### Calculated ionisation energy, band gap and surface energy for films that contain bromine

For this table we calculated the ionisation energy, band gap and surface energy of 11 films that contain bromine, using PBEsol as implemented in Quantum ESPRESSO 7.5.

| crystal | crystal structure | film | ionisation energy (eV) | band gap (eV) | surface energy (J/m²) |
|---|---|---|---|---|---|
| CaBr2(001) | Pnnm | 8.6 Å | 6.8 | 4.484 | 0.326 |
| Ca2BrCl3(11-20) | P-6m2 | 4.7 Å | 6.7 | 4.726 | 0.111 |
| LiBr(001) | rock salt | 10.8 Å | 6.6 | 4.911 | 0.146 |
| RbInBr4(010) | P2_1/c | 7.2 Å | 6.5 | 2.607 | 0.029 |
| Na4TlBrCl4(11-20) | R-3m | 4.1 Å | 6.3 | 4.212 | 0.218 |
| Rb2SnBr6(111) | Fm-3m | 12.3 Å | 6.3 | 1.383 | 0.060 |
| Cs2Ga2Br3Cl3(110) | Fmm2 | 11.3 Å | 5.5 | 0.844 | 0.150 |
| K5Br2Cl3(11-20) | R-3m | 6.8 Å | 5.5 | 3.935 | 0.264 |
| Ti2SnBrN3(110) | P4/mmm | 4.3 Å | 5.3 | 0.410 | 0.034 |
| Cu2BrCl(010) | Pmc2_1 | 19.8 Å | 5.1 | 0.789 | −0.090 |
| Cd2AsBr(11-20) | P3m1 | 8.3 Å | 4.9 | 0.364 | 0.315 |

As a rule of thumb for this set, the higher the ionisation energy, the larger the band gap, with some exceptions. The trend does not hold for CaBr2(001) and LiBr(001). CaBr2(001) has a higher ionisation energy than LiBr(001) (6.8 eV and 6.6 eV). Its band gap of 4.484 eV is still smaller than the 4.911 eV of LiBr(001). The same happens with Rb2SnBr6(111) and K5Br2Cl3(11-20). Although Rb2SnBr6(111) has a higher ionisation energy than K5Br2Cl3(11-20) (6.3 eV versus 5.5 eV), its band gap of 1.383 eV is smaller than that of K5Br2Cl3(11-20), which is 3.935 eV. Of all entries, Cd2AsBr(11-20) has the smallest band gap and LiBr(001) the largest, at 0.364 eV and 4.911 eV respectively.